This table collects the band gap and density of 15 crystals of space group Cm that contain oxygen. Each value was calculated in VASP with PBEsol.

| crystal | band gap (eV) | density (g/cm³) |
|---|---|---|
| KZrTiSnO6 | 0.000 | 3.292 |
| HfTiNb2O8 | 0.000 | 6.041 |
| HfIn2WO7 | 0.000 | 6.832 |
| MgCd2Cu2HgO6 | 0.000 | 6.804 |
| Sc2Al3InCu3O12 | 0.000 | 4.874 |
| Ti2TaVO8 | 0.000 | 5.154 |
| Ir2WMoO10 | 0.000 | 7.528 |
| Zn4CdO5 | 0.256 | 5.982 |
| TiMn2MoO7 | 0.348 | 4.222 |
| MgZn2SnO4 | 0.707 | 5.362 |
| ZrTiN2O | 1.204 | 5.614 |
| CaMg2ZnCd2O6 | 1.234 | 4.667 |
| ZnCdSi2O6 | 1.391 | 5.692 |
| LaLu3Y2O9 | 3.680 | 8.055 |
| Y2SiSnO7 | 3.696 | 4.631 |

Knowing the density of a crystal in this table gives no clear indication of its band gap. CaMg2ZnCd2O6 and Y2SiSnO7 have nearly the same density, 4.667 g/cm³ and 4.631 g/cm³, but clearly different values of band gap, 1.234 eV and 3.696 eV. Calculations such as these cannot establish that every crystal here can be made, and some of the crystals exist only on paper.